I ran PET-MAD-S 1.6 calculations in UPET for 13 crystals that contain zinc, and the table gives the mean nearest-neighbour distance and density that came out of them. Unlike the other columns, the mean atomic mass follows from the formula alone.

| crystal | mean nearest-neighbour distance (Å) | density (g/cm³) | mean atomic mass (u) |
|---|---|---|---|
| ZnPtSn2 (P-3m1) | 2.667 | 9.768 | 124.47 |
| MgZn2InPt2 (Imm2) | 2.680 | 11.109 | 110.01 |
| BaZn2 (Imma) | 2.845 | 5.336 | 89.36 |
| Ca2ZnPt (Amm2) | 2.797 | 5.811 | 85.15 |
| CsRbCaZnBr6 (F-43m) | 2.889 | 4.076 | 80.33 |
| Zn2PI (R3m) | 2.404 | 4.653 | 72.16 |
| TiZnCu2Se4 (I-4) | 2.419 | 5.254 | 69.53 |
| Zn3Cd5SeS7 (R3m) | 2.437 | 4.684 | 66.35 |
| Na6ZnCd2 (C2/m) | 2.992 | 2.771 | 47.57 |
| MgZn3S4 (I-42m) | 2.350 | 3.562 | 43.59 |
| ScZnInO4 (R3m) | 2.031 | 5.450 | 41.31 |
| ZrZnF6 (R-3) | 2.014 | 3.848 | 33.82 |
| Mg5ZnO6 (C2/m) | 2.099 | 4.189 | 23.57 |

A larger mean nearest-neighbour distance usually goes with a higher mean atomic mass here. Na6ZnCd2 and ZnPtSn2 go against this: with 2.992 Å against 2.667 Å, Na6ZnCd2 has the larger mean nearest-neighbour distance, while its mean atomic mass (47.57 u) is lower than that of ZnPtSn2 (124.47 u).

The tendency is likewise broken by CsRbCaZnBr6 and MgZn2InPt2: the mean nearest-neighbour distance is larger for CsRbCaZnBr6 (2.889 Å) than for MgZn2InPt2 (2.680 Å), but the mean atomic mass is lower for CsRbCaZnBr6 (80.33 u) than for MgZn2InPt2 (110.01 u). Of all the crystals here, Na6ZnCd2 has the largest mean nearest-neighbour distance (2.992 Å), while ZrZnF6 has the smallest (2.014 Å).